None of the values below were measured. The density and volume per atom of these 7 crystals of space group Pm that contain silicon were calculated with PBEsol in VASP.

| crystal | density (g/cm³) | volume per atom (Å³) |
|---|---|---|
| CoIrSi | 12.9 | 12.0 |
| Co2NiIrSi4 | 8.2 | 12.1 |
| Co2PdIrSi4 | 8.5 | 12.9 |
| Co2PtIrSi4 | 9.9 | 13.0 |
| VNi2Pt3SiGe2 | 12.6 | 13.6 |
| Ti7CoSi8 | 4.6 | 14.1 |
| Ta5Pt3Si8 | 11.9 | 14.9 |

Looking at volume per atom alone, Ta5Pt3Si8 leads with 14.9 Å³, and CoIrSi trails with 12.0 Å³. Knowing the density of a crystal here says little about its volume per atom. Mean atomic mass over volume per atom: that is all density is. In units of u and Å³, a factor of 1.6605 converts the ratio to g/cm³.